We calculated the band gaps of 14 crystals of space group P-43m with WC, using FLEUR, and the results are collected in the following table. Structural relaxation had been carried out beforehand using PBE. Unlike the other columns, the mean atomic mass is determined by the formula alone and is not a result of the calculations.

```
crystal,band gap (eV),mean atomic mass (u)
Si5C3,0.000,22.1
SiSn7,0.000,107.4
In4SbP3,0.000,84.2
In4AsN3,0.000,72.0
Ge5C3,0.000,49.9
Cd4TeSe3,0.279,101.8
ZnCd3Te4,0.528,114.1
Al4Sb3As,0.667,68.5
Al3InSb4,0.721,85.4
Li4Zn4AsP3,0.937,38.1
TaCu3Te4,1.117,110.2
Al4AsP3,1.183,34.5
TaCu3Se4,1.570,85.9
TaCu3S4,1.884,62.5
```

Within this set, the mean atomic mass does not vary in any consistent way with the band gap. The band gap decreases with each step down the group, as seen in the series TaCu3S4 1.884 eV, TaCu3Se4 1.570 eV, TaCu3Te4 1.117 eV.